Calculations with LDA in CP2K were made for 8 crystals with the zinc-blende structure, and the density of states near the Fermi level, Fermi velocity and lattice parameter a obtained from them are listed below.

| crystal | DOS within 0.2 eV of the Fermi level (states/eV per atom) | mean Fermi velocity (×10⁵ m/s) | a (Å) |
|---|---|---|---|
| NiGe | 0.499 | 8.17 | 5.1605 |
| InGe | 0.640 | 7.21 | 6.0532 |
| ScSe | 0.648 | 4.27 | 5.9051 |
| CuS | 0.750 | 5.36 | 5.0935 |
| CuSe | 0.754 | 5.61 | 5.3802 |
| NiSb | 0.802 | 6.98 | 5.5811 |
| CuO | 1.079 | 3.00 | 4.4259 |
| BiI | 1.188 | 3.74 | 7.3618 |

Among the crystals of the table, BiI had the highest density of states near the Fermi level, at 1.188 states/eV per atom, and NiGe the lowest, at 0.499 states/eV per atom. Where the Fermi velocity was higher, the density of states near the Fermi level was mostly lower. An exception was found in NiSb and ScSe. Although the Fermi velocity was higher for NiSb (6.98 ×10⁵ m/s) than for ScSe (4.27 ×10⁵ m/s), the density of states near the Fermi level of NiSb was higher: 0.802 states/eV per atom against 0.648 states/eV per atom. No consistent rise or fall of the density of states near the Fermi level appeared in the series CuO 1.079 states/eV per atom, CuS 0.750 states/eV per atom, CuSe 0.754 states/eV per atom, although only one element changed, down its group.